## The density of states near the Fermi level and work function of films that contain scandium

For each of 7 films that contain scandium, the table gives the density of states near the Fermi level and work function, computed with PBEsol using the GPAW 26.7.0 code.

| crystal | crystal structure | film | DOS within 0.2 eV of the Fermi level (states/eV per atom) | work function (eV) |
|---|---|---|---|---|
| ScS(001) | – | 8 Å, Sc at the surface | 0.468 | 2.867 |
| ScHfSi(11-20) | P6_3/mmc | 4.7 Å | 1.240 | 3.295 |
| Sc2InNi2(100) | – | 7 Å, Ni at the surface | 0.735 | 3.447 |
| Sc2In(10-10) | P6_3/mmc | 13.0 Å | 1.026 | 3.785 |
| ScAgGe(10-10) | P-62m | 7.9 Å | 0.528 | 3.851 |
| Sc3Ta3AlGa3Ge2(110) | – | 7 Å, Ge at the surface | 0.682 | 4.013 |
| ScIr3(111) | – | 9 Å, Sc at the surface | 1.011 | 4.636 |

The density of states near the Fermi level spans the range from 0.468 states/eV per atom for ScS(001) to 1.240 states/eV per atom for ScHfSi(11-20). There is no obvious pattern linking the density of states near the Fermi level to the work function in this set.